The table lists the density of states near the Fermi level and work function of 7 films with (111) faces, calculated with PBE in SIESTA. Structures come from an earlier relaxation with PBEsol.

```
crystal     crystal structure                     film  DOS within 0.2 eV of the Fermi level (states/eV per atom)  work function (eV)
Au(111)                   fcc                   14.1 Å                                                       0.27               5.053
NiSi2(111)           fluorite                   15.6 Å                                                       0.32               4.487
CoSi2(111)           fluorite                   12.3 Å                                                       0.52               4.921
NiCu3(111)         Cu3Au type                    8.2 Å                                                       0.52               4.857
AlPt3(111)         Cu3Au type                    6.7 Å                                                       0.90               5.119
AuPd3(111)         Cu3Au type                    6.8 Å                                                       1.58               5.380
Pd(111)                     –  13 Å, Pd at the surface                                                       2.17               5.206
```

The highest density of states near the Fermi level belongs to Pd(111) at 2.17 states/eV per atom, the lowest density of states near the Fermi level to Au(111) at 0.27 states/eV per atom. On the whole, the work function is larger where the density of states near the Fermi level is higher. Compare NiCu3(111) and Au(111): the density of states near the Fermi level of NiCu3(111) is higher (0.52 states/eV per atom against 0.27 states/eV per atom), but its work function is smaller (4.857 eV against 5.053 eV).